The change in volume per atom, substitution energy and distance to the site's neighbours in this table belong to 6 point defects in crystals that contain gallium and result from calculations with SevenNet-l3i5 in SevenNet.

| crystal | crystal structure | defect | change in volume (%) | substitution energy (eV) | mean distance to neighbours (Å) |
|---|---|---|---|---|---|
| GaInP2 | C2/m | As-doped, cell of 36 atoms | 7.3 | -0.91 | 2.937 |
| Ga4Sb3As | P-43m | S-doped, cell of 32 atoms | -0.1 | 0.08 | 2.546 |
| Al5GaN6 | R3 | Si-doped, cell of 48 atoms | -0.4 | 0.90 | 1.785 |
| ZnGa2O4 | spinel | Cu-doped, cell of 28 atoms | -0.1 | 2.69 | 2.000 |
| LiGaO2 | R-3m | N-doped, cell of 28 atoms | 0.7 | 5.08 | 2.138 |
| LaYAlGaO6 | R3 | Zn-doped, cell of 40 atoms | 2.3 | 5.46 | 2.068 |

As-doped GaInP2 has the largest distance to the site's neighbours in the table, 2.937 Å, and Si-doped Al5GaN6 has the smallest, 1.785 Å. Sort the table by distance to the site's neighbours, and the change in volume per atom mostly increases along with it. S-doped Ga4Sb3As and Zn-doped LaYAlGaO6 go against the tendency. The distance to the site's neighbours of S-doped Ga4Sb3As is larger (2.546 Å, compared with 2.068 Å), and still its change in volume per atom is smaller: -0.1 % compared with 2.3 %.

The defect energies assume neutral defects and atoms exchanged with the pure elements.